The table lists surface energy, work function and density of states near the Fermi level for 7 films with (010) faces, calculated with PBE in GPAW.

| crystal | crystal structure | film | surface energy (J/m²) | work function (eV) | DOS within 0.2 eV of the Fermi level (states/eV per atom) |
|---|---|---|---|---|---|
| Cu3AuSn4(010) | C2/m | 10.7 Å | 0.71 | 4.28 | 0.39 |
| NiSb2(010) | Pnnm | 12.7 Å | 0.76 | 4.50 | 0.55 |
| NiCu4Ag(010) | Cm | 7.4 Å | 1.39 | 4.50 | 0.43 |
| Ni2Ge(010) | Pnma | 7.7 Å | 1.52 | 4.78 | 0.66 |
| TiAl4W(010) | Amm2 | 9.6 Å | 1.70 | 4.32 | 0.67 |
| Zr2NbMoC4(010) | C2/m | 8.0 Å | 2.82 | 3.45 | 0.40 |
| Zr3Ti2VC6(010) | C2/m | 14.3 Å | 3.10 | 3.26 | 0.31 |

- In most cases a crystal with a larger work function also has a higher density of states near the Fermi level.
- Compared with TiAl4W(010), NiSb2(010) has the larger work function (4.50 eV against 4.32 eV), yet its density of states near the Fermi level of 0.55 states/eV per atom is lower than the 0.67 states/eV per atom of TiAl4W(010).
- The density of states near the Fermi level is highest for TiAl4W(010) (0.67 states/eV per atom) and lowest for Zr3Ti2VC6(010) (0.31 states/eV per atom).